## Calculated surface energy and mean nearest-neighbour distance for films with (100) faces

Below are surface energy and mean nearest-neighbour distance of 12 films with (100) faces. All values were calculated with PBE using VASP 6.6.1.

| crystal | crystal structure | film | surface energy (J/m²) | mean nearest-neighbour distance (Å) |
|---|---|---|---|---|
| GaIn2As2N(100) | I-4m2 | 6.0 Å | 0.594 | 2.348 |
| ZnSnO3(100) | C2/m | 19.0 Å | 0.599 | 1.987 |
| GaAu(100) | Pnma | 15.5 Å | 0.755 | 2.639 |
| Al3AsP2(100) | Pmn2_1 | 9.9 Å | 0.819 | 2.374 |
| ZnAl4Pd(100) | I422 | 9.3 Å | 0.994 | 2.540 |
| GaInN2(100) | Pmn2_1 | 10.2 Å | 1.210 | 1.979 |
| YPt2Si2(100) | P4/nmm | 8.4 Å | 1.266 | 2.532 |
| TiVSi3Ge(100) | C2 | 4.2 Å | 1.506 | 2.506 |
| TiSi(100) | Cmmm | 10.9 Å | 1.579 | 2.620 |
| CoGe(100) | C2/m | 11.6 Å | 1.653 | 2.371 |
| NbMoSi4(100) | Cmmm | 4.6 Å | 1.925 | 2.519 |
| IrSi(100) | Pnma | 5.6 Å | 2.474 | 2.362 |

The mean nearest-neighbour distance and the surface energy do not follow each other in any clear way here. Of all entries, GaAu(100) reaches the largest mean nearest-neighbour distance (2.639 Å), while GaInN2(100) has the smallest (1.979 Å). The mean nearest-neighbour distance barely differs between Al3AsP2(100) (2.374 Å) and CoGe(100) (2.371 Å). The surface energy does: 0.819 J/m² against 1.653 J/m².